For 7 films that contain mercury the calculated band gap, electron affinity and ionisation energy are given below. The calculations used r2SCAN and were run in the unnamed code. These calculations start from structures relaxed earlier with PBE.

```
crystal             crystal structure                     film  band gap (eV)  electron affinity (eV)  ionisation energy (eV)
HgSnCO(11-20)                     R3m                   14.5 Å            0.3                    5.12                   5.466
CdHg4TeSe4(010)                  Imm2                    9.0 Å            0.8                    4.69                   5.474
HgTe(10-10)                    P3_221                   17.8 Å            1.0                    4.16                   5.190
Cd2HgTe2Se(010)                  Imm2                    9.2 Å            1.3                    4.22                   5.495
CdHgTeSe(11-20)                  P3m1                    9.1 Å            1.4                    4.20                   5.630
MgZn3CdHgO6(10-10)                  –  10 Å, Hg at the surface            1.6                    4.68                   6.264
CdHgS2(11-20)                    P3m1                    6.3 Å            1.9                    4.24                   6.189
```

Of all entries, CdHgS2(11-20) shows the largest band gap (1.9 eV) and HgSnCO(11-20) the smallest (0.3 eV). There is a tendency for ionisation energy and band gap to go up together, with some exceptions.

For HgSnCO(11-20) and HgTe(10-10) the order is different: HgSnCO(11-20) has the higher ionisation energy (5.466 eV versus 5.190 eV), while its band gap (0.3 eV) is smaller than that of HgTe(10-10) (1.0 eV). HgSnCO(11-20) and Cd2HgTe2Se(010) are almost equal in ionisation energy, at 5.466 eV and 5.495 eV, but clearly apart in band gap, at 0.3 eV and 1.3 eV.